### Crystals of space group P3m1 that contain nitrogen compared by lattice parameters a

Using the unnamed code and the r2SCAN method, we computed the lattice parameters a for 8 crystals of space group P3m1 that contain nitrogen, and the table gathers them in one place. The mean atomic mass in the table is not a result of the calculations. It follows directly from the chemical formula.

| crystal | a (Å) | mean atomic mass (u) |
|---|---|---|
| B4PN3 | 2.707 | 15 |
| TiMo3CN3 | 2.866 | 49 |
| ZrMo3CN3 | 2.925 | 54 |
| HfTiNbN3 | 3.114 | 60 |
| Al4PN3 | 3.271 | 23 |
| GaIn3N4 | 3.455 | 59 |
| GaIn5N6 | 3.487 | 61 |
| In4PN3 | 3.677 | 67 |

- The largest lattice parameter a belongs to In4PN3 (3.677 Å), while B4PN3 has the smallest (2.707 Å).
- The mean atomic mass and the lattice parameter a are broadly linked, in that crystals with a higher mean atomic mass mostly show a larger lattice parameter a.
- One exception is ZrMo3CN3. Its mean atomic mass of 54 u is higher than the 23 u of Al4PN3, but its lattice parameter a, at 2.925 Å, is smaller than that of Al4PN3, at 3.271 Å.
- If we separate the 3 crystals that contain indium from the rest, the mean lattice parameter a comes to 3.540 Å for that group and 2.977 Å for the others.